Calculations with Quantum ESPRESSO 7.5 at the TPSS level supply the densities of states near the Fermi level of the 7 crystals that contain carbon assembled in the table. Before these calculations, all structures were relaxed using PBE. The mean atomic mass given in the table is not a calculated result but follows directly from the chemical formula.

```
crystal         DOS within 0.2 eV of the Fermi level (states/eV per atom)  mean atomic mass (u)
V2PC (P4/mmm)                                                        0.79                 36.22
Zr4CN3 (Cmmm)                                                        0.28                 52.37
MgNi3C (Pm-3m)                                                       0.87                 42.48
CdNi3C (Pm-3m)                                                       0.82                 60.10
Ni3C (R-3c)                                                          0.64                 47.02
AlNi3C (Pm-3m)                                                       0.41                 43.01
V2CN (P4/mmm)                                                        0.66                 31.98
```

Of the crystals in the table, MgNi3C has the highest density of states near the Fermi level, at 0.87 states/eV per atom, while Zr4CN3 has the lowest, at 0.28 states/eV per atom. Knowing the density of states near the Fermi level of a crystal in this set says little about its mean atomic mass, since the two vary without any evident pattern.